# Values of densities of states near the Fermi level in a set of crystals of space group R3m that contain nitrogen

For 17 crystals of space group R3m that contain nitrogen, the densities of states near the Fermi level were calculated with r2SCAN using VASP, and the results are collected below. All calculations used structures relaxed beforehand with PBEsol. The mean atomic mass was obtained from the formula of each crystal, not calculated.

```
crystal     DOS within 0.2 eV of the Fermi level (states/eV per atom)  mean atomic mass (u)
InBAsN                                                           0.02                  53.6
B2AsN                                                            0.03                  27.6
Al5AsP2N2                                                        0.05                  30.0
InBSbN                                                           0.11                  65.3
Ga2AsN                                                           0.12                  57.1
Ga4AsN3                                                          0.14                  49.5
Al4Sb2PN                                                         0.17                  49.6
Ga4InSb3N2                                                       0.18                  78.7
ZrHfCN                                                           0.23                  73.9
HfNbCN                                                           0.32                  74.4
Hf2Ti2N3                                                         0.34                  70.7
TiNb3CN3                                                         0.37                  47.6
ZrHfGeN                                                          0.38                  89.1
Zr2TaNb2N5                                                       0.39                  61.9
ZrHfSiN                                                          0.41                  78.0
Hf2Mo2N3                                                         0.55                  84.4
Zr2Hf2N3                                                         0.57                  83.1
```

The highest density of states near the Fermi level in the table belongs to Zr2Hf2N3 (0.57 states/eV per atom), the lowest density of states near the Fermi level to InBAsN (0.02 states/eV per atom). Crystals with a higher density of states near the Fermi level tend to have a higher mean atomic mass as well. Compared with InBSbN, TiNb3CN3 has a higher density of states near the Fermi level (0.37 states/eV per atom versus 0.11 states/eV per atom) and yet a lower mean atomic mass (47.6 u versus 65.3 u).